# Crystals that contain tellurium and their Young's modulus and Poisson's ratio

The table lists the Young's modulus and Poisson's ratio of 11 crystals that contain tellurium. We calculate all values with MACE-MPA-0 in MACE 0.3.16.

```json
[
  {"crystal": "Sc3CuTeSeS3 (P-6)", "Young's modulus (GPa)": 13.49, "Poisson's ratio": 0.4387},
  {"crystal": "MgFeTe2 (P-4m2)", "Young's modulus (GPa)": 38.40, "Poisson's ratio": 0.3463},
  {"crystal": "CdCoTe2 (P-4m2)", "Young's modulus (GPa)": 34.72, "Poisson's ratio": 0.3377},
  {"crystal": "Cs4TeS (R-3m)", "Young's modulus (GPa)": 15.49, "Poisson's ratio": 0.3275},
  {"crystal": "Mg2HgTe2Se (I-4m2)", "Young's modulus (GPa)": 37.96, "Poisson's ratio": 0.3261},
  {"crystal": "Cd4TeSeS2 (C2/m)", "Young's modulus (GPa)": 59.29, "Poisson's ratio": 0.3126},
  {"crystal": "Zn4TeSeS2 (P-42m)", "Young's modulus (GPa)": 66.21, "Poisson's ratio": 0.3034},
  {"crystal": "SnPb3Te4 (Cmmm)", "Young's modulus (GPa)": 51.83, "Poisson's ratio": 0.2735},
  {"crystal": "SnTe (rock salt)", "Young's modulus (GPa)": 52.61, "Poisson's ratio": 0.2677},
  {"crystal": "MoTeO6 (P4mm)", "Young's modulus (GPa)": 223.82, "Poisson's ratio": 0.2496},
  {"crystal": "Y5ScAs3Te3 (Cm)", "Young's modulus (GPa)": 101.49, "Poisson's ratio": 0.2469}
]
```

As a rule, the table shows a lower Poisson's ratio for crystals whose Young's modulus is higher. The trend breaks for MgFeTe2 and Cs4TeS. Although the Young's modulus of MgFeTe2 is higher (38.40 GPa, compared with 15.49 GPa for Cs4TeS), the Poisson's ratio of MgFeTe2 is higher (0.3463, compared with 0.3275). The same happens with Cd4TeSeS2 and SnPb3Te4. Cd4TeSeS2 has the higher Young's modulus, at 59.29 GPa compared with 51.83 GPa for SnPb3Te4, but its Poisson's ratio is higher, at 0.3126 against 0.2735. The Young's modulus ranges from 13.49 GPa for Sc3CuTeSeS3 up to 223.82 GPa for MoTeO6.